### Computed formation energy and transverse speed of sound in a set of crystals of three elements

For 15 crystals of three elements, the formation energy and transverse speed of sound were calculated with PET-OMat-S, using UPET 0.3.1. The results are given in the following table.

```
crystal           formation energy (eV/atom)  transverse speed of sound (km/s)
ZnFeB8 (C2/m)                         0.2614                             5.000
Fe2CoCu (I4/mmm)                      0.0738                             2.630
GaCu6Bi (Pmm2)                        0.0707                             1.485
CdSnP2 (P3m1)                        -0.0378                             2.185
Al2NiCu (R3m)                        -0.1241                             2.860
Ti2NiW (P4/mmm)                      -0.2132                             2.348
Nd2Zn3Tl3 (Pmmm)                     -0.2325                             1.531
Ga2Ni3Sn2 (C2/m)                     -0.2621                             2.290
AlCo2Pt (Pmmm)                       -0.2768                             2.573
Ta3AlCo8 (C2/m)                      -0.2847                             2.992
Pd2GePb (Pmn2_1)                     -0.3522                             1.595
Ni4RuSi10 (Immm)                     -0.3694                             2.984
Li2CrTe2 (P-4m2)                     -0.5492                             1.291
Zr2NiPt (Amm2)                       -0.7842                             2.072
HfTi6N7 (I4/mmm)                     -1.7747                             4.766
```

The transverse speed of sound does not follow the formation energy in any evident way here. The highest formation energy in the table is that of ZnFeB8, at 0.2614 eV/atom, and the lowest is that of HfTi6N7, at -1.7747 eV/atom.